The table lists the substitution energy and density of states near the Fermi level of 17 point defects in crystals that contain niobium. All values were calculated with r2SCAN+D3(BJ) in VASP 6.6.1.

```
crystal     crystal structure                      defect  substitution energy (eV)  DOS within 0.4 eV of the Fermi level (states/eV per atom)
NbWS4                   P-6m2  Re-doped, cell of 24 atoms                       0.6                                                      0.146
Nb2PdSe2S4               C2/m  Au-doped, cell of 45 atoms                       1.1                                                      0.181
NbW2MoS8                 Pmm2  Br-doped, cell of 48 atoms                       0.7                                                      0.185
NbSn2S6                 P-3m1  As-doped, cell of 36 atoms                       1.6                                                      0.207
Nb2Sn2SeS7               P3m1  Ga-doped, cell of 36 atoms                       1.9                                                      0.262
NbMoSe2S2                P3m1   I-doped, cell of 24 atoms                       0.1                                                      0.275
TaNbW2Se8                Pmm2  Bi-doped, cell of 24 atoms                       2.1                                                      0.285
NbMo3Se8                P-6m2  As-doped, cell of 36 atoms                       1.6                                                      0.333
TiNb2PtS8                P3m1  Zr-doped, cell of 48 atoms                      -1.6                                                      0.339
NbMoSe3S                 P3m1   P-doped, cell of 36 atoms                       2.0                                                      0.359
NbWMo2Se8               P-6m2  Bi-doped, cell of 36 atoms                       2.6                                                      0.362
NbWSeS3                    Cm  Te-doped, cell of 24 atoms                       0.9                                                      0.400
NbS2                CdI2 type  Sb-doped, cell of 27 atoms                       2.9                                                      0.437
NbMo3S8                  Pmm2  In-doped, cell of 24 atoms                       5.0                                                      0.442
NbTe2                    C2/m  In-doped, cell of 27 atoms                       2.4                                                      0.451
NbMoS4                     Cm  As-doped, cell of 36 atoms                       2.1                                                      0.452
NbWSe4                  P-6m2  Bi-doped, cell of 24 atoms                       4.0                                                      0.492
```

Crystals with a higher density of states near the Fermi level mostly have a higher substitution energy. One exception is Zr-doped TiNb2PtS8. It has a higher density of states near the Fermi level than Au-doped Nb2PdSe2S4 (0.339 states/eV per atom against 0.181 states/eV per atom), but a lower substitution energy (-1.6 eV against 1.1 eV).

The density of states near the Fermi level of As-doped NbMo3Se8 is 0.333 states/eV per atom, that of Zr-doped TiNb2PtS8 is 0.339 states/eV per atom. These are almost equal. The substitution energy, however, is 1.6 eV for As-doped NbMo3Se8 and -1.6 eV for Zr-doped TiNb2PtS8. The largest value of the substitution energy is 5.0 eV, for In-doped NbMo3S8. The smallest is -1.6 eV, for Zr-doped TiNb2PtS8.

The defects carry no charge. Their energies refer to the pure elements as the source and sink of atoms.